## The volume per atom, effective electron mass and effective hole mass of crystals that contain chlorine

The following table contains the volume per atom, effective electron mass and effective hole mass of 11 crystals that contain chlorine. None of the values are measured. They were obtained from calculations with SCAN in VASP 6.6.1.

```
crystal             structure  volume per atom (Å³)  electron mass (mₑ)  hole mass (mₑ)
CsGeCl3      cubic perovskite                  29.0                 0.2           0.087
Na4Br3Cl                Pm-3m                  24.6                 0.3           1.065
CsInCl3                 Fm-3m                  33.1                 0.3           0.711
Rb2AgBiCl6              Fm-3m                  30.6                 0.4           0.400
MgCl2                  rutile                  21.5                 0.4           1.458
KAgCl2                  P-3m1                  25.2                 0.4           1.581
LaTeCl                 P4/nmm                  28.7                 0.4           0.471
Ca3SbCl3                Pm-3m                  29.9                 0.5           0.394
RbZn2BCl2O3               R32                  21.5                 0.5           1.971
CaCl2                  rutile                  28.1                 0.9           2.067
CsClO3                    R3m                  19.0                 1.4           3.081
```

The effective hole mass and the volume per atom tend to move in opposite directions: most crystals with a larger effective hole mass have a smaller volume per atom. A case that does not fit is that of CsInCl3 and CsGeCl3. The effective hole mass is 0.711 mₑ for CsInCl3 and 0.087 mₑ for CsGeCl3, and the volume per atom is 33.1 Å³ and 29.0 Å³, so the crystal with the larger effective hole mass here has the larger volume per atom. CaCl2 and MgCl2 also do not follow the tendency. Of the two, CaCl2 has the larger effective hole mass, 2.067 mₑ against 1.458 mₑ. Its volume per atom, however, is larger, at 28.1 Å³ against 21.5 Å³ for MgCl2. Among the crystals in the table, CsInCl3 has the largest volume per atom, at 33.1 Å³, and CsClO3 the smallest, at 19.0 Å³.